## Results for crystals that contain nickel: Debye temperature and shear modulus

Using UPET 0.3.1 at the PET-OMat-S level, we calculated the Debye temperature and shear modulus of 9 crystals that contain nickel. The values are listed below.

| crystal | structure | elastic Debye temperature (K) | shear modulus (GPa) |
|---|---|---|---|
| NiCu5Sn6 | R-3 | 247.7 | 31.1 |
| Ni4PtSi2Ge | Pmm2 | 317.0 | 44.6 |
| NiIrGe2 | Pmn2_1 | 324.5 | 63.3 |
| Ni3PdIr2Si3 | Amm2 | 379.7 | 77.0 |
| TiAlNi6 | Pmm2 | 432.9 | 65.8 |
| NiIrRu | P3m1 | 437.7 | 143.7 |
| Al3CoNiCu | P3m1 | 467.6 | 61.9 |
| Mg2Co3Ni3C2 | Pmmm | 539.5 | 83.9 |
| Co3NiSi2 | P2_1/m | 546.6 | 99.0 |

The shear modulus ranges from 31.1 GPa for NiCu5Sn6 to 143.7 GPa for NiIrRu. On the whole, the shear modulus is higher where the Debye temperature is higher. Al3CoNiCu and Ni3PdIr2Si3 go against this tendency. The Debye temperature is higher for Al3CoNiCu (467.6 K) than for Ni3PdIr2Si3 (379.7 K), whereas the shear modulus of Al3CoNiCu, 61.9 GPa, is lower than that of Ni3PdIr2Si3, 77.0 GPa. Averaged over the 3 crystals that contain iridium, the shear modulus is 94.7 GPa. The remaining crystals average 64.4 GPa. A similar Debye temperature does not imply a similar shear modulus. For TiAlNi6 and NiIrRu the Debye temperatures are 432.9 K and 437.7 K, whereas the shear moduli are 65.8 GPa and 143.7 GPa.